# Comparing crystals of space group I4/mmm by volume per atom, formation energy and density

For 12 crystals of space group I4/mmm we calculated the volume per atom, formation energy and density with PBEsol in Quantum ESPRESSO 7.5, and the results are in the table below. The mean atomic mass is simply derived from the formula, so it does not depend on the calculations.

```json
[
  {"crystal": "ZrTiNb2O8", "volume per atom (Å³)": 10.053, "mean atomic mass (u)": 37.7, "formation energy (eV/atom)": -2.8304, "density (g/cm³)": 6.23},
  {"crystal": "Ba3In2O6", "volume per atom (Å³)": 17.118, "mean atomic mass (u)": 67.1, "formation energy (eV/atom)": -2.1996, "density (g/cm³)": 6.50},
  {"crystal": "Ba3La2S6", "volume per atom (Å³)": 32.239, "mean atomic mass (u)": 80.2, "formation energy (eV/atom)": -1.9875, "density (g/cm³)": 4.13},
  {"crystal": "K4Na2MnCl8", "volume per atom (Å³)": 28.650, "mean atomic mass (u)": 36.1, "formation energy (eV/atom)": -1.7566, "density (g/cm³)": 2.09},
  {"crystal": "Rb4HCl3", "volume per atom (Å³)": 33.433, "mean atomic mass (u)": 56.2, "formation energy (eV/atom)": -1.5328, "density (g/cm³)": 2.79},
  {"crystal": "Hf2Nb2AlN5", "volume per atom (Å³)": 10.526, "mean atomic mass (u)": 64.0, "formation energy (eV/atom)": -1.4785, "density (g/cm³)": 10.09},
  {"crystal": "CsAuCl3", "volume per atom (Å³)": 28.984, "mean atomic mass (u)": 87.2, "formation energy (eV/atom)": -1.1241, "density (g/cm³)": 5.00},
  {"crystal": "LaPd2P2", "volume per atom (Å³)": 17.125, "mean atomic mass (u)": 82.7, "formation energy (eV/atom)": -1.0739, "density (g/cm³)": 8.02},
  {"crystal": "HfTa2C3", "volume per atom (Å³)": 11.314, "mean atomic mass (u)": 96.1, "formation energy (eV/atom)": -0.8074, "density (g/cm³)": 14.10},
  {"crystal": "Nb3Pt4", "volume per atom (Å³)": 16.203, "mean atomic mass (u)": 151.3, "formation energy (eV/atom)": -0.5970, "density (g/cm³)": 15.50},
  {"crystal": "Pb4Se3S", "volume per atom (Å³)": 27.501, "mean atomic mass (u)": 137.2, "formation energy (eV/atom)": -0.5768, "density (g/cm³)": 8.29},
  {"crystal": "Mn2TlS2", "volume per atom (Å³)": 17.164, "mean atomic mass (u)": 75.7, "formation energy (eV/atom)": -0.4714, "density (g/cm³)": 7.32}
]
```

Of all crystals in the table, Mn2TlS2 has the highest formation energy (-0.4714 eV/atom) and ZrTiNb2O8 the lowest formation energy (-2.8304 eV/atom). There is a rough trend that the mean atomic mass is higher where the formation energy is higher. Hf2Nb2AlN5 and Ba3La2S6 do not follow this. The formation energy of Hf2Nb2AlN5 is higher (-1.4785 eV/atom versus -1.9875 eV/atom), but its mean atomic mass of 64.0 u is lower than the 80.2 u of Ba3La2S6.